The maximum gap near the Fermi level, defect formation energy and maximum shift of a host atom shown here for 6 phosphorus interstitials in crystals that contain phosphorus were obtained by calculation, with r2SCAN as the method and the unnamed code as the program.

| crystal | crystal structure | defect | max. gap near the Fermi level (eV) | defect formation energy (eV) | max. shift of a host atom (Å) |
|---|---|---|---|---|---|
| Ga4P3N | P-4m2 | P interstitial, cell of 33 atoms | 0.5 | 1.302 | 0.94 |
| In4PN3 | P-43m | P interstitial, cell of 33 atoms | 0.3 | 1.772 | 1.16 |
| Ga4Sb2AsP | Pm | P interstitial, cell of 33 atoms | 0.3 | 2.146 | 1.44 |
| Ga2In6As7P | Pm | P interstitial, cell of 33 atoms | 0.3 | 2.692 | 1.27 |
| Al4As3P | Amm2 | P interstitial, cell of 65 atoms | 0.9 | 3.066 | 1.09 |
| GaP | zinc blende | P interstitial, cell of 33 atoms | 1.0 | 5.493 | 0.74 |

As a rule, though not a strict one, the crystals with a larger maximum shift of a host atom are those with a smaller maximum gap near the Fermi level. The P interstitial in Al4As3P does not fit this tendency: its maximum shift of a host atom is larger than that of the P interstitial in Ga4P3N (1.09 Å against 0.94 Å), yet its maximum gap near the Fermi level is larger (0.9 eV against 0.5 eV). No crystal in the table exceeds the P interstitial in Ga4Sb2AsP in maximum shift of a host atom, which reaches 1.44 Å there, and none falls below the P interstitial in GaP, at 0.74 Å. Here the defects are neutral, and the energies refer to exchange of atoms with the pure elements.